This covers 12 point defects in crystals that contain nitrogen. For each one the table gives substitution energy, change in volume per atom, distance to the site's neighbours and maximum gap near the Fermi level, calculated with PBE in the unnamed plane-wave code.

```json
[
  {"crystal": "ScAl2In3N6", "crystal structure": "P31m", "defect": "Mg-doped, cell of 36 atoms", "substitution energy (eV)": -0.30, "change in volume (%)": -1.1, "mean distance to neighbours (Å)": 2.084, "max. gap near the Fermi level (eV)": 1.458},
  {"crystal": "Mg2SiSnN4", "crystal structure": "I-4", "defect": "C-doped, cell of 40 atoms", "substitution energy (eV)": 3.56, "change in volume (%)": 0.9, "mean distance to neighbours (Å)": 1.856, "max. gap near the Fermi level (eV)": 1.020},
  {"crystal": "TaNO", "crystal structure": "P2_1/c", "defect": "As-doped, cell of 24 atoms", "substitution energy (eV)": 8.34, "change in volume (%)": 3.9, "mean distance to neighbours (Å)": 2.353, "max. gap near the Fermi level (eV)": 1.143},
  {"crystal": "Sc3In2N5", "crystal structure": "C2/m", "defect": "Co-doped, cell of 30 atoms", "substitution energy (eV)": 0.87, "change in volume (%)": -2.7, "mean distance to neighbours (Å)": 2.178, "max. gap near the Fermi level (eV)": 0.943},
  {"crystal": "YGa2N3", "crystal structure": "P3m1", "defect": "Al-doped, cell of 24 atoms", "substitution energy (eV)": -1.62, "change in volume (%)": -0.8, "mean distance to neighbours (Å)": 1.968, "max. gap near the Fermi level (eV)": 1.315},
  {"crystal": "GaN", "crystal structure": "zinc blende", "defect": "Pb-doped, cell of 54 atoms", "substitution energy (eV)": 4.26, "change in volume (%)": 2.3, "mean distance to neighbours (Å)": 2.212, "max. gap near the Fermi level (eV)": 1.124},
  {"crystal": "ScAlGa2N4", "crystal structure": "P-42m", "defect": "Co-doped, cell of 32 atoms", "substitution energy (eV)": 4.31, "change in volume (%)": 0.2, "mean distance to neighbours (Å)": 1.962, "max. gap near the Fermi level (eV)": 0.571},
  {"crystal": "YScInN3", "crystal structure": "Imm2", "defect": "Sn-doped, cell of 54 atoms", "substitution energy (eV)": 0.84, "change in volume (%)": 0.0, "mean distance to neighbours (Å)": 2.328, "max. gap near the Fermi level (eV)": 1.213},
  {"crystal": "Li3N", "crystal structure": "P6/mmm", "defect": "C-doped, +1% biaxial strain in the (0001) plane, cell of 32 atoms", "substitution energy (eV)": 3.60, "change in volume (%)": 1.2, "mean distance to neighbours (Å)": 2.130, "max. gap near the Fermi level (eV)": 0.561},
  {"crystal": "ScAlIn2N4", "crystal structure": "P2/m", "defect": "Cd-doped, −1% biaxial strain in the (001) plane, cell of 32 atoms", "substitution energy (eV)": 1.69, "change in volume (%)": 0.1, "mean distance to neighbours (Å)": 2.335, "max. gap near the Fermi level (eV)": 0.713},
  {"crystal": "YSc2In2N5", "crystal structure": "R3m", "defect": "Ti-doped, cell of 40 atoms", "substitution energy (eV)": 0.68, "change in volume (%)": -1.9, "mean distance to neighbours (Å)": 2.237, "max. gap near the Fermi level (eV)": 1.005},
  {"crystal": "Al3Ga5N8", "crystal structure": "P3m1", "defect": "Si-doped, cell of 48 atoms", "substitution energy (eV)": 0.34, "change in volume (%)": 0.0, "mean distance to neighbours (Å)": 1.791, "max. gap near the Fermi level (eV)": 2.175}
]
```

For substitution energy, As-doped TaNO is at the top with 8.34 eV. Al-doped YGa2N3 is at the bottom with -1.62 eV. Crystals with a larger change in volume per atom mostly have a higher substitution energy as well. It's a tendency, not a rule. Co-doped Sc3In2N5 and Al-doped YGa2N3 are a counterexample. With -0.8 % against -2.7 %, Al-doped YGa2N3 has the larger change in volume per atom. But its substitution energy is lower: -1.62 eV, against 0.87 eV for Co-doped Sc3In2N5. The 3 crystals that contain yttrium have a mean substitution energy of -0.03 eV. The others average 2.96 eV.